# The change in volume per atom and distance to the site's neighbours of selenium-doped crystals as calculated

Below are 19 selenium-doped crystals with their change in volume per atom and distance to the site's neighbours. All values are calculated, with HSE06 in the unnamed plane-wave code.

```
crystal     crystal structure                      defect  change in volume (%)  mean distance to neighbours (Å)
Ca2SiO4                I4/mmm  Se-doped, cell of 35 atoms                 8.677                           2.3192
WN                    WC type  Se-doped, cell of 36 atoms                 4.371                           2.4223
CaSnO3                    R-3  Se-doped, cell of 40 atoms                 3.634                           2.5927
MgO                 rock salt  Se-doped, cell of 54 atoms                 2.671                           2.2795
MgTa2O6              P4_2/mnm  Se-doped, cell of 36 atoms                 3.970                           2.4605
Zr5Te4                   I4/m  Se-doped, cell of 27 atoms                -0.995                           2.8069
SrAl4O7                  C2/c  Se-doped, cell of 24 atoms                 5.125                           2.3696
SiN2                     Pa-3  Se-doped, cell of 48 atoms                 2.565                           2.0544
InSb                     Cmcm  Se-doped, cell of 24 atoms                -0.234                           2.9970
SiO2                 P4_12_12  Se-doped, cell of 24 atoms                -0.358                           1.8087
Ga4SnSb2Te              I-42m  Se-doped, cell of 32 atoms                -1.264                           2.6272
Mg2GeO4                spinel  Se-doped, cell of 56 atoms                 3.575                           2.1815
Ba2LaRuO6                 P-1  Se-doped, cell of 40 atoms                 3.752                           2.3995
InAs                rock salt  Se-doped, cell of 32 atoms                 0.365                           2.8836
GeS2                    I-42d  Se-doped, cell of 48 atoms                 0.531                           2.3500
SrBi2O6                 P-31m  Se-doped, cell of 27 atoms                 4.696                           2.6099
In2O3                    R-3c  Se-doped, cell of 40 atoms                 1.470                           2.1759
TaGaO4                   P2/c  Se-doped, cell of 24 atoms                 6.553                           2.3972
YGaO3                    Pnma  Se-doped, cell of 40 atoms                 4.612                           2.4778
```

Of the crystals listed, Se-doped InSb has the largest distance to the site's neighbours (2.9970 Å) and Se-doped SiO2 the smallest distance to the site's neighbours (1.8087 Å). Sorting the crystals by change in volume per atom does not bring their distance to the site's neighbours into any recognisable order. The 3 crystals that contain silicon have a mean distance to the site's neighbours of 2.0608 Å, the others one of 2.5019 Å.